For 13 crystals of space group P6_3/mmc, we calculated density and mean nearest-neighbour distance with r2SCAN as implemented in VASP, and the results are collected below.

| crystal | density (g/cm³) | mean nearest-neighbour distance (Å) |
|---|---|---|
| Hf2TlC | 13.47 | 2.48 |
| Ta3Al3C5 | 9.30 | 2.08 |
| LaInPd2 | 8.75 | 2.86 |
| HgTe | 7.47 | 2.78 |
| MoSiN2 | 7.02 | 2.04 |
| Nb4AlC3 | 6.96 | 2.28 |
| Nb2CS | 6.92 | 2.31 |
| BaTiTe3 | 5.79 | 2.99 |
| SrIn2As2 | 5.43 | 2.81 |
| Sc2In | 4.90 | 2.99 |
| CsCoCl3 | 3.64 | 2.68 |
| Mg4ScAlO7 | 3.19 | 1.94 |
| MgAl3 | 2.54 | 2.85 |

Knowing the density of a crystal here tells you little about its mean nearest-neighbour distance.